**Calculated density and density of states near the Fermi level for crystals that contain germanium**

Listed here are 8 crystals that contain germanium together with their density and density of states near the Fermi level, which were obtained from rev-vdW-DF2 calculations in VASP.

| crystal | density (g/cm³) | DOS within 0.2 eV of the Fermi level (states/eV per atom) |
|---|---|---|
| GePb (R-3m) | 8.435 | 0.463 |
| Ge2SeS3 (P3m1) | 4.310 | 0.168 |
| Tl4GeC2 (R3m) | 9.403 | 0.390 |
| TlGeTe3 (P-31m) | 6.904 | 0.512 |
| Nb3Co3Si2GeSn (Pm) | 7.498 | 0.885 |
| WGeSeS3 (P3m1) | 6.074 | 0.346 |
| Si4Ge2SnC3 (Imm2) | 4.231 | 0.173 |
| GeBi2S4 (R-3m) | 6.289 | 0.450 |

- At the upper end of the range of density of states near the Fermi level lies Nb3Co3Si2GeSn with 0.885 states/eV per atom, and at the lower end Ge2SeS3 with 0.168 states/eV per atom.
- In most cases, a higher density goes together with a higher density of states near the Fermi level.
- One deviation concerns Tl4GeC2 and TlGeTe3, where the density is higher for Tl4GeC2 (9.403 g/cm³, compared with 6.904 g/cm³ for TlGeTe3) but the density of states near the Fermi level of Tl4GeC2 (0.390 states/eV per atom) is lower than that of TlGeTe3 (0.512 states/eV per atom).